**Calculated minimum direct gap, density and mean nearest-neighbour distance for crystals that contain arsenic**

This table collects calculated minimum direct gap, density and mean nearest-neighbour distance for 10 crystals that contain arsenic. The calculations used r2SCAN and were carried out in VASP.

| crystal | minimum direct gap (eV) | density (g/cm³) | mean nearest-neighbour distance (Å) |
|---|---|---|---|
| LaAsTe (Pnma) | 0.256 | 6.5 | 3.008 |
| Na3Ag3As2 (R-3m) | 0.778 | 4.9 | 2.776 |
| LiAsSe2 (R3m) | 1.421 | 4.7 | 2.723 |
| Al2GaAs3 (Imm2) | 1.987 | 4.2 | 2.456 |
| Al2In2AsP3 (R3m) | 1.355 | 4.0 | 2.442 |
| AlGa6As5P2 (R3m) | 1.248 | 4.7 | 2.412 |
| Ag6AsPO8 (P23) | 0.384 | 6.5 | 1.899 |
| CdAs2O6 (P-31m) | 3.364 | 5.9 | 1.890 |
| InAsO3 (R3m) | 3.851 | 5.1 | 1.863 |
| InAsO4 (P3_121) | 3.169 | 4.7 | 1.756 |

Of the crystals in the table, InAsO3 has the largest minimum direct gap, at 3.851 eV, and LaAsTe has the smallest minimum direct gap, at 0.256 eV. The mean nearest-neighbour distance mostly decreases as the minimum direct gap increases, with some exceptions.

One exception is LiAsSe2 compared with Ag6AsPO8. Its minimum direct gap of 1.421 eV exceeds the 0.384 eV of Ag6AsPO8, while its mean nearest-neighbour distance of 2.723 Å is larger than the 1.899 Å of Ag6AsPO8. Averaged over the 4 crystals that contain oxygen, the minimum direct gap is 2.692 eV. For the rest of the table the mean is 1.174 eV.